The values in the table were not taken from experiment but calculated with r2SCAN+rVV10 in the unnamed code: they gave the effective electron mass and density of 14 crystals that contain selenium. The mean atomic mass in the table was not a result of the calculations but followed directly from the formula.

| crystal | structure | electron mass (mₑ) | density (g/cm³) | mean atomic mass (u) |
|---|---|---|---|---|
| Mo3Te5Se | R3 | 2.038 | 7.3 | 111.65 |
| InSe | P6_3/mmc | 0.114 | 5.4 | 96.90 |
| In6TeSe3S2 | Cm | 0.133 | 5.2 | 93.13 |
| ZrHfSe6 | P-1 | 0.424 | 6.5 | 92.94 |
| WMoSe2S2 | P-6m2 | 0.412 | 7.2 | 83.64 |
| Ge7SnSe8 | Cm | 0.245 | 5.4 | 78.68 |
| Ge4Se3S | Pm | 0.270 | 5.0 | 69.94 |
| MgGa2Se4 | R-3m | 0.138 | 4.7 | 68.52 |
| Zn2Cd2SeS3 | P3m1 | 0.158 | 4.8 | 66.34 |
| Zn4CdSe2S3 | R3m | 0.157 | 4.8 | 62.81 |
| MgSc2Se4 | R-3m | 2.233 | 3.7 | 61.44 |
| K5AgSe3 | P-62m | 0.288 | 2.8 | 60.03 |
| Se2C | Pa-3 | 1.743 | 3.2 | 56.65 |
| K3NaSe2O8 | P-3m1 | 0.553 | 3.3 | 30.44 |

Of all entries, Mo3Te5Se had the highest density (7.3 g/cm³) and K5AgSe3 the lowest density (2.8 g/cm³). The table showed a tendency for the density to be higher in crystals whose mean atomic mass was higher. For InSe compared with WMoSe2S2, the tendency was reversed. The mean atomic mass was 96.90 u against 83.64 u, while the density was 5.4 g/cm³ against 7.2 g/cm³, so InSe had the higher mean atomic mass and still the lower density. Although the atoms of InSe were heavier on average, InSe had the lower density. This followed from the volume per atom, 29.57 Å³ for InSe and 19.33 Å³ for WMoSe2S2. Density is mean atomic mass over volume per atom, and the difference in volume outweighed the difference in mass. Likewise, K5AgSe3 did not follow the pattern. Its mean atomic mass was 60.03 u, higher than the 30.44 u of K3NaSe2O8, while its density was 2.8 g/cm³ and thus lower than the 3.3 g/cm³ found for K3NaSe2O8. The crystal K5AgSe3 was the less dense of the two, although its atoms were heavier than those of K3NaSe2O8. The reason was that they took up more room: the volume per atom was 35.28 Å³ against 15.34 Å³. Since density is the mean atomic mass divided by the volume per atom, the extra volume more than offset the extra mass.